For 9 crystals of space group I-43d I calculated the formation energy and lattice parameter a with PBEsol, using VASP, and collected the results below.

```
crystal    formation energy (eV/atom)   a (Å)
Sn3N4                          0.1919   7.425
La2C3                         -0.1941   8.700
La3Pt3Sb4                     -1.0887   9.924
In4Si3O12                     -2.0697   9.780
La4Pb3                        -0.6441   9.764
La3Pt3Bi4                     -0.9232  10.105
La3Pt3As4                     -1.0408   9.557
La4Sn3                        -0.7926   9.668
Si3Sb4O12                     -2.1078  10.217
```

- Of all the crystals here, Si3Sb4O12 has the lowest formation energy, -2.1078 eV/atom, and Sn3N4 the highest, 0.1919 eV/atom.
- As a rule, though with exceptions, the lattice parameter a is smaller where the formation energy is higher.
- This does not hold for La4Pb3 and La3Pt3As4, though: the formation energy of La4Pb3 is higher (-0.6441 eV/atom compared with -1.0408 eV/atom), yet its lattice parameter a is larger than that of La3Pt3As4 (9.764 Å compared with 9.557 Å).
- La3Pt3Bi4 and In4Si3O12 are another exception: La3Pt3Bi4 has the higher formation energy (-0.9232 eV/atom against -2.0697 eV/atom), yet its lattice parameter a is larger (10.105 Å against 9.780 Å).